Computed Debye temperature, bulk modulus and longitudinal speed of sound for a set of crystals of space group P-3m1

For 9 crystals of space group P-3m1, the Debye temperature, bulk modulus and longitudinal speed of sound were calculated with HSE06, using the unnamed plane-wave code. The table collects the results.

<table>
<tr><th>crystal</th><th>elastic Debye temperature (K)</th><th>bulk modulus (GPa)</th><th>longitudinal speed of sound (km/s)</th></tr>
<tr><td>ZrTiC2</td><td>810.35</td><td>251.38</td><td>9.145</td></tr>
<tr><td>Zr2VC3</td><td>793.71</td><td>264.31</td><td>8.932</td></tr>
<tr><td>ZrTaC2</td><td>661.62</td><td>291.15</td><td>7.501</td></tr>
<tr><td>TiAlWC</td><td>557.57</td><td>181.21</td><td>6.560</td></tr>
<tr><td>Y2O3</td><td>420.51</td><td>151.45</td><td>6.250</td></tr>
<tr><td>Y3Mg2Al</td><td>347.95</td><td>51.72</td><td>5.215</td></tr>
<tr><td>AlAg</td><td>268.44</td><td>85.55</td><td>4.316</td></tr>
<tr><td>Y2S3</td><td>237.86</td><td>71.70</td><td>4.880</td></tr>
<tr><td>Y2Se3</td><td>178.58</td><td>59.37</td><td>3.857</td></tr>
</table>

The highest longitudinal speed of sound belongs to ZrTiC2 (9.145 km/s), the lowest longitudinal speed of sound to Y2Se3 (3.857 km/s). In general, the longitudinal speed of sound is higher where the Debye temperature is higher, though not in every case. Compare AlAg with Y2S3: a higher Debye temperature for AlAg (268.44 K against 237.86 K) comes with a lower longitudinal speed of sound (4.316 km/s against 4.880 km/s). A mean longitudinal speed of sound of 8.526 km/s holds for the 3 crystals that contain zirconium, against 5.180 km/s for the rest.